Density, minimum direct gap and mean nearest-neighbour distance for a set of crystals that contain bismuth

Listed below are the density, minimum direct gap and mean nearest-neighbour distance of 20 crystals that contain bismuth. All values were obtained from PW91 calculations in SIESTA 5.4.2.

| crystal | structure | density (g/cm³) | minimum direct gap (eV) | mean nearest-neighbour distance (Å) |
|---|---|---|---|---|
| Li3Bi | Fm-3m | 4.95 | 0.875 | 2.92 |
| Sr2NbBiO6 | Pmm2 | 5.42 | 2.050 | 2.11 |
| CaMg2Bi2 | P-3m1 | 5.44 | 0.454 | 3.04 |
| Sc2AlBiO6 | R32 | 5.59 | 1.612 | 1.98 |
| LiCr4BiO8 | I-4m2 | 5.64 | 1.421 | 2.04 |
| NaBiSe2 | R-3m | 5.80 | 1.276 | 3.01 |
| NaBiTe2 | R-3m | 6.01 | 1.335 | 3.21 |
| ScBiO3 | R3c | 7.13 | 3.023 | 2.14 |
| LiBiO2 | I4_1/amd | 7.34 | 0.636 | 2.39 |
| LaAlBi2O6 | R3 | 7.57 | 2.751 | 2.11 |
| TlBiSe2 | R-3m | 7.63 | 0.282 | 3.08 |
| ScAlBi2O6 | R3 | 7.66 | 2.825 | 2.05 |
| TlBiTe2 | R-3m | 7.67 | 0.484 | 3.26 |
| TaBiO4 | I4_1/amd | 7.75 | 3.441 | 1.95 |
| ScAlBi2O6 | P4/mmm | 7.96 | 1.044 | 2.08 |
| AlBiO3 | R3c | 8.28 | 2.827 | 2.01 |
| AlBiO3 | R-3c | 8.46 | 2.597 | 2.03 |
| TaBiO4 | Cmmm | 8.59 | 1.922 | 2.06 |
| TaBiO4 | I4_1/a | 9.09 | 3.555 | 1.99 |
| TaBiO4 | C2/c | 9.26 | 3.182 | 2.00 |

Among the listed crystals, the mean nearest-neighbour distance is largest for TlBiTe2 (3.26 Å) and smallest for TaBiO4 (I4_1/amd) (1.95 Å). For most pairs of crystals in the table, the one with the larger mean nearest-neighbour distance has the smaller minimum direct gap.

An exception is ScBiO3: its mean nearest-neighbour distance is larger than that of Sc2AlBiO6 (2.14 Å against 1.98 Å), yet its minimum direct gap is larger (3.023 eV against 1.612 eV). The mean nearest-neighbour distance is almost equal for LiCr4BiO8 and ScAlBi2O6 (R3), at 2.04 Å and 2.05 Å. The minimum direct gap, in contrast, is 1.421 eV for LiCr4BiO8 and 2.825 eV for ScAlBi2O6 (R3).